Crystals of space group C2/m that contain oxygen, with calculated Poisson's ratio, lattice parameter c and longitudinal speed of sound

Calculated data: Poisson's ratio, lattice parameter c and longitudinal speed of sound of 15 crystals of space group C2/m that contain oxygen. Method: PET-OMAD-S. Program: UPET.

| crystal | Poisson's ratio | c (Å) | longitudinal speed of sound (km/s) |
|---|---|---|---|
| Ru3WO8 | 0.33 | 4.741 | 7.025 |
| Sr2Nb2O7 | 0.37 | 5.612 | 5.283 |
| AlGa2Cu3O6 | 0.34 | 5.930 | 6.481 |
| NaLi2Co3O6 | 0.24 | 5.090 | 7.436 |
| Na2LiCo3O6 | 0.23 | 5.981 | 7.279 |
| ScGa2Cu3O6 | 0.34 | 5.961 | 6.299 |
| Ca2Nb2O7 | 0.35 | 5.466 | 6.031 |
| Ga2InCu3O6 | 0.34 | 5.996 | 5.900 |
| AlCo2CuO4 | 0.31 | 4.843 | 7.148 |
| AlCu3Rh2O6 | 0.36 | 5.903 | 6.204 |
| Al2O3 | 0.27 | 5.646 | 9.497 |
| Ba2Nb2O7 | 0.36 | 5.445 | 4.120 |
| YIn2Cu3O6 | 0.39 | 6.057 | 5.351 |
| MgTa2O6 | 0.32 | 6.682 | 4.922 |
| V2ZnCdO7 | 0.39 | 6.696 | 5.227 |

Longitudinal speed of sound ranges from 4.120 km/s for Ba2Nb2O7 to 9.497 km/s for Al2O3. There is a tendency here. Crystals with a higher Poisson's ratio usually have a lower longitudinal speed of sound. Compare AlCu3Rh2O6 with MgTa2O6. AlCu3Rh2O6 has the higher Poisson's ratio (0.36 against 0.32), but its longitudinal speed of sound is higher (6.204 km/s against 4.922 km/s). YIn2Cu3O6 against Ba2Nb2O7 is likewise an exception. Poisson's ratio: 0.39 for YIn2Cu3O6, 0.36 for Ba2Nb2O7. Longitudinal speed of sound: 5.351 km/s for YIn2Cu3O6, 4.120 km/s for Ba2Nb2O7. So YIn2Cu3O6 has the higher Poisson's ratio but the higher longitudinal speed of sound.